Below are 9 crystals that contain vanadium. The degree of spin polarisation near the Fermi level, formation energy and net spin moment per atom shown for them are PBE+D3(BJ) results from VASP.

\begin{tabular}{lrrrr}
\hline
crystal & structure & degree of spin polarisation (\%) & formation energy (eV/atom) & net moment per atom (μB) \\
\hline
VPt2S6 & C2/m & 74.93 & -0.55 & 0.127 \\
VMn2SbTe5 & P3m1 & 56.84 & -0.14 & 1.276 \\
VWTe2Se2 & P3m1 & 35.55 & -0.39 & 0.138 \\
NbVS4 & Pm & 35.12 & -1.06 & 0.232 \\
VAlTe4 & P2/m & 30.52 & -0.24 & 0.151 \\
VGaAs2I2 & Cm & 28.68 & -0.26 & 0.129 \\
NbVTe4 & P-6m2 & 15.53 & -0.35 & 0.132 \\
VTeS & P-3m1 & 15.11 & -0.63 & 0.206 \\
VPSe4 & P-6m2 & 9.18 & -0.22 & 0.153 \\
\hline
\end{tabular}

VMn2SbTe5 has the highest formation energy here, -0.14 eV/atom. NbVS4 has the lowest, -1.06 eV/atom. For these crystals, the formation energy and the net spin moment per atom show no clear link. Take the 3 crystals that contain sulfur as one group. Their formation energy averages -0.75 eV/atom. Everything else averages -0.27 eV/atom.